# Calculated minimum direct gap, mean nearest-neighbour distance and effective hole mass of crystals of four elements

Calculations with PBEsol in VASP gave the minimum direct gap, mean nearest-neighbour distance and effective hole mass of the 10 crystals of four elements in this table.

| crystal | structure | minimum direct gap (eV) | mean nearest-neighbour distance (Å) | hole mass (mₑ) |
|---|---|---|---|---|
| RbScHf2O6 | P4/mmm | 1.8 | 2.112 | 1.87 |
| HfSiGe2O8 | Cmm2 | 2.3 | 1.853 | 1.58 |
| Sr2ZrGeO6 | Amm2 | 2.7 | 2.055 | 1.44 |
| LiAg2BrCl2 | P3m1 | 1.7 | 2.678 | 0.75 |
| Li2Ag2I2O | I4/mmm | 2.0 | 2.291 | 0.63 |
| Al3Ga2BN6 | P31m | 3.4 | 1.771 | 0.59 |
| TiZnSb2S6 | R3 | 0.8 | 2.405 | 0.57 |
| LaInTeO | R3m | 1.6 | 2.631 | 0.39 |
| KNa4CuSb2 | R-3m | 1.0 | 2.946 | 0.38 |
| CsTlSn2Cl6 | P4/mmm | 0.5 | 2.947 | 0.06 |

Where the mean nearest-neighbour distance is larger, the minimum direct gap tends to be smaller. LiAg2BrCl2 breaks this tendency: its mean nearest-neighbour distance is larger than that of TiZnSb2S6 (2.678 Å against 2.405 Å), yet its minimum direct gap is larger (1.7 eV against 0.8 eV). The mean nearest-neighbour distance ranges from 1.771 Å for Al3Ga2BN6 to 2.947 Å for CsTlSn2Cl6.